We calculated the mean nearest-neighbour distance and work function of 13 films with (010) faces with LDA. The runs were done in SIESTA 5.4.2. The table shows the results.

```
crystal        crystal structure                     film  mean nearest-neighbour distance (Å)  work function (eV)
Ta2VCN2(010)                Amm2                   13.4 Å                                 1.96                 4.1
ZrHf3O8(010)                Cmmm                    3.5 Å                                 2.02                 5.9
NiPtSiGe(010)             Pmc2_1                   11.8 Å                                 2.32                 4.9
MnFe2Co3(010)                  –  12 Å, Mn at the surface                                 2.36                 4.9
PdSi(010)                   Pnma                    6.9 Å                                 2.37                 4.8
VNi2(010)                   Immm                    8.8 Å                                 2.43                 4.5
Pd3Ir(010)                P2_1/m                    3.9 Å                                 2.53                 5.4
Ga(010)                     Cmce                    7.6 Å                                 2.59                 4.5
GeSn(010)                      –   8 Å, Ge at the surface                                 2.70                 4.3
Au2GeSn3(010)                  –   8 Å, Au at the surface                                 2.70                 4.5
Li2RuSb2(010)               Cmcm                   21.0 Å                                 2.71                 3.9
Al2GeSn3(010)                  –   8 Å, Al at the surface                                 2.74                 4.0
Hf4ZnSn(010)                C2/m                    5.4 Å                                 2.86                 3.5
```

The work function and the mean nearest-neighbour distance tend to move in opposite directions. A larger work function mostly goes with a smaller mean nearest-neighbour distance. Pd3Ir(010) is an exception. Its work function is larger than that of Ta2VCN2(010) (5.4 eV against 4.1 eV). But its mean nearest-neighbour distance is larger: 2.53 Å against 1.96 Å. The mean nearest-neighbour distance is largest for Hf4ZnSn(010) (2.86 Å) and smallest for Ta2VCN2(010) (1.96 Å).